In this section we look at 14 crystals of space group P4/mmm that contain oxygen, whose degree of spin polarisation near the Fermi level and net spin moment per atom were calculated with r2SCAN in VASP 6.6.1 and are given in the table below. Before these calculations were made, the crystal structures had been relaxed with a different method, PBE. The mean atomic mass in the table is not a result of the calculations but follows directly from the formula.

| crystal | degree of spin polarisation (%) | net moment per atom (μB) | mean atomic mass (u) |
|---|---|---|---|
| SrMnNO2 | 100.0 | 0.40 | 38 |
| RuSnPb2O6 | 87.8 | 0.21 | 73 |
| Ca2NbVO6 | 84.5 | 0.18 | 32 |
| VPbSO2 | 84.2 | 0.21 | 64 |
| NbRuPb2O6 | 83.9 | 0.11 | 70 |
| TiMnPb2O6 | 69.6 | 0.30 | 61 |
| CaRu2PbO6 | 66.3 | 0.42 | 55 |
| BaFe2PbO6 | 64.5 | 0.79 | 55 |
| Ba2MnCoO6 | 56.7 | 0.70 | 48 |
| TiTaPb2O6 | 55.8 | 0.08 | 74 |
| SrRuNO2 | 39.8 | 0.17 | 47 |
| Fe2SnPbO6 | 32.8 | 0.78 | 53 |
| SrCoCO2 | 30.2 | 0.13 | 38 |
| La2TiVO6 | 28.8 | 0.22 | 47 |

The degree of spin polarisation near the Fermi level is highest for SrMnNO2, where it reaches 100.0 %, and lowest for La2TiVO6, where it comes to 28.8 %. For these crystals, knowing the degree of spin polarisation near the Fermi level tells us little about the mean atomic mass, since the two are not clearly related here. Compare Ca2NbVO6 with VPbSO2: their degree of spin polarisation near the Fermi level is almost the same, 84.5 % against 84.2 %, while their mean atomic mass stands well apart, 32 u against 64 u.